Below are revTPSS values of density of states near the Fermi level and Fermi velocity for 7 crystals of the NiAs type, obtained with VASP. Geometries come from an earlier relaxation with PBE. Unlike the other columns, the mean atomic mass is fixed by the formula alone.

| crystal | mean atomic mass (u) | DOS within 0.2 eV of the Fermi level (states/eV per atom) | mean Fermi velocity (×10⁵ m/s) |
|---|---|---|---|
| PtSb | 158 | 0.48 | 7.5 |
| ZnTe | 96 | 0.27 | 5.0 |
| NiTe | 93 | 0.63 | 4.8 |
| FeTe | 92 | 0.98 | 2.9 |
| MnTe | 91 | 0.56 | 4.5 |
| FeSe | 67 | 0.99 | 3.2 |
| FeO | 36 | 0.53 | 1.5 |

Among these crystals, PtSb shows the highest Fermi velocity and FeO the lowest, with 7.5 ×10⁵ m/s and 1.5 ×10⁵ m/s. A higher Fermi velocity tends to go with a higher mean atomic mass. An exception is MnTe: its Fermi velocity is higher than that of FeTe (4.5 ×10⁵ m/s against 2.9 ×10⁵ m/s), yet its mean atomic mass is lower (91 u against 92 u). The mean Fermi velocity is 2.5 ×10⁵ m/s for the 3 crystals that contain iron and 5.5 ×10⁵ m/s for all others.